Calculated elastic constant C33 and effective hole mass for crystals that contain sulfur

This table gathers calculated elastic constant C33 and effective hole mass for 10 crystals that contain sulfur. The calculations were done in VASP with PBEsol.

```
crystal     structure  C33 (GPa)  hole mass (mₑ)
ScCuS2           R-3m        239           0.441
Zn3BeSeS3        P3m1        162           0.431
Zn2GaCuS4       I-42m        113           0.407
Zn3Be2Se4S      I-4m2        109           0.339
HfCu2HgS4       I-42m        100           1.040
CsYS2            R-3m         92           0.549
CdSnSeS           R3m         86           0.467
Cd5Se4S           R3m         86           0.154
Cd2TeS          P-4m2         61           0.150
NaLaS2           R-3m         50           1.457
```

ScCuS2 has the highest elastic constant C33 here, 239 GPa, while NaLaS2 has the lowest elastic constant C33, 50 GPa. For these crystals, the elastic constant C33 and the effective hole mass seem to vary independently of each other. Among the crystals that contain copper, 3 in all, the mean elastic constant C33 is 151 GPa, while the remaining crystals average 92 GPa.